Magnesium interstitials: maximum shift of a host atom and gap between filled and empty levels

Below are the calculated maximum shift of a host atom and gap between filled and empty levels of 14 magnesium interstitials. The calculations used PBEsol as implemented in VASP.

```
crystal     crystal structure                                                                       defect  max. shift of a host atom (Å)  gap between filled and empty levels (eV)
Mg2SiO4                  Pbam                                            Mg interstitial, cell of 29 atoms                          0.835                                     1.349
MgSe                 wurtzite                                            Mg interstitial, cell of 37 atoms                          0.241                                     0.570
BaSrMgTeO6              F-43m                                            Mg interstitial, cell of 41 atoms                          0.959                                     1.165
RbMgH3       cubic perovskite                                            Mg interstitial, cell of 41 atoms                          1.183                                     0.516
Mg2SiSnN4                 I-4                                            Mg interstitial, cell of 33 atoms                          0.521                                     0.000
MgCdTe2                  P3m1                                            Mg interstitial, cell of 37 atoms                          2.861                                     0.415
MgZnGe2O6                  R3                                            Mg interstitial, cell of 41 atoms                          0.468                                     0.602
MgZnO2                 Pmc2_1                                            Mg interstitial, cell of 33 atoms                          1.132                                     1.532
MgS                  wurtzite  Mg interstitial, +1.6% biaxial strain in the (0001) plane, cell of 37 atoms                          0.362                                     0.000
MgZn3O4                  P3m1                                            Mg interstitial, cell of 33 atoms                          0.546                                     0.000
Mg2AsI                   P3m1                                            Mg interstitial, cell of 37 atoms                          0.286                                     0.000
MgZn5O6                  P3m1                                            Mg interstitial, cell of 37 atoms                          0.745                                     0.507
Mg3SeS2                 I-4m2                                            Mg interstitial, cell of 31 atoms                          0.465                                     0.616
Mg4HfN4                 P-43m                                            Mg interstitial, cell of 37 atoms                          2.419                                     0.498
```

The mean gap between filled and empty levels is 0.859 eV for the 6 crystals that contain oxygen and 0.327 eV for all other entries. Knowing the maximum shift of a host atom of a crystal in this set says little about its gap between filled and empty levels.